I ran LDA calculations in SIESTA 5.4.2 for 13 crystals that contain mercury, and the table collects the resulting transverse speed of sound and volume per atom.

| crystal | transverse speed of sound (km/s) | volume per atom (Å³) |
|---|---|---|
| Hg6TeS5 (P31m) | 1.245 | 26.192 |
| Hg3Te2Se (I-4m2) | 1.311 | 31.877 |
| CdHg3Te4 (P-43m) | 1.355 | 34.118 |
| ZnCd2Hg2Se5 (Imm2) | 1.431 | 26.689 |
| MgHgSe2 (P-4m2) | 1.453 | 26.888 |
| MgCd2HgTe4 (I-4) | 1.458 | 33.223 |
| HgTe (rock salt) | 1.506 | 25.601 |
| MgHgS2 (P3m1) | 1.625 | 23.286 |
| HgCdTe2 (P4/mmm) | 1.728 | 26.668 |
| MgCdHgS3 (P3m1) | 1.776 | 23.726 |
| HgCdSe2 (P4/mmm) | 1.927 | 22.315 |
| Cd2HgF6 (P-3m1) | 2.069 | 12.819 |
| CdHgS2 (P4/mmm) | 2.137 | 19.628 |

As a rule of thumb, the transverse speed of sound and the volume per atom pull in opposite directions here: where the transverse speed of sound is higher, the volume per atom tends to be smaller. The rule does not hold for MgCd2HgTe4 compared with Hg6TeS5. Its transverse speed of sound is higher (1.458 km/s versus 1.245 km/s), but its volume per atom is larger (33.223 Å³ versus 26.192 Å³). Splitting the table in two, I get a mean transverse speed of sound of 1.434 km/s for the 6 crystals that contain tellurium and of 1.774 km/s for the rest.